# Status of the Grüneisen parameter and Debye temperature calculations for crystals of space group P4/mmm

This report covers 14 crystals of space group P4/mmm. For each of them I calculated the Grüneisen parameter and Debye temperature with PET-OMAD-S in UPET, and the table gives the values.

| crystal | Grüneisen parameter at 300 K | elastic Debye temperature (K) |
|---|---|---|
| La2PSe | 2.1 | 216 |
| RbCu4S3 | 2.1 | 244 |
| CaCdF4 | 1.9 | 377 |
| Al3Cu | 1.9 | 418 |
| LuBi2BrO4 | 1.8 | 291 |
| Al2RuOs | 1.8 | 437 |
| Na2BrCl | 1.8 | 253 |
| ScAlRh2 | 1.7 | 426 |
| K2BrCl | 1.7 | 195 |
| Zr2CN | 1.6 | 665 |
| Sc2CuRu | 1.6 | 368 |
| NbW3 | 1.6 | 321 |
| Rb2BrCl | 1.6 | 154 |
| LaYS2 | 1.3 | 296 |

The Debye temperature ranges from 154 K for Rb2BrCl to 665 K for Zr2CN. As far as these results go, there is no clear link between Debye temperature and Grüneisen parameter.